### Longitudinal speed of sound, shear modulus and bulk modulus in crystals of space group Pm-3m

Below you find the longitudinal speed of sound, shear modulus and bulk modulus of 10 crystals of space group Pm-3m. None of these values were measured. They were calculated with PET-OMAD-S in UPET.

| crystal | longitudinal speed of sound (km/s) | shear modulus (GPa) | bulk modulus (GPa) |
|---|---|---|---|
| ZrV3C4 | 8.974 | 169.35 | 273.27 |
| LuTi3N4 | 7.690 | 160.41 | 239.53 |
| LiNi3H4 | 6.939 | 96.44 | 178.12 |
| LuTi3H8 | 4.991 | 35.46 | 99.56 |
| BaPb3Se4 | 3.164 | 21.09 | 45.58 |
| YPb3S4 | 3.553 | 20.88 | 62.30 |
| Na8S3O | 5.226 | 17.28 | 31.17 |
| Na8SeS3 | 4.864 | 15.73 | 28.63 |
| Li4HI3 | 3.419 | 14.60 | 23.15 |
| Na8Se3O | 4.106 | 13.43 | 26.82 |

- The shear modulus is highest for ZrV3C4. Its value is 169.35 GPa. The shear modulus is lowest for Na8Se3O. Its value is 13.43 GPa.
- The shear modulus and the bulk modulus tend to move together. Where the shear modulus is higher, the bulk modulus is usually higher too. A few crystals may not follow this.
- The trend has exceptions, and BaPb3Se4 and YPb3S4 are one example. BaPb3Se4 has a higher shear modulus than YPb3S4 (21.09 GPa versus 20.88 GPa). Still, the bulk modulus of BaPb3Se4 is lower (45.58 GPa versus 62.30 GPa).
- The table contains 3 crystals that contain sodium. For these, the mean shear modulus comes to 15.48 GPa. For all others it comes to 74.03 GPa.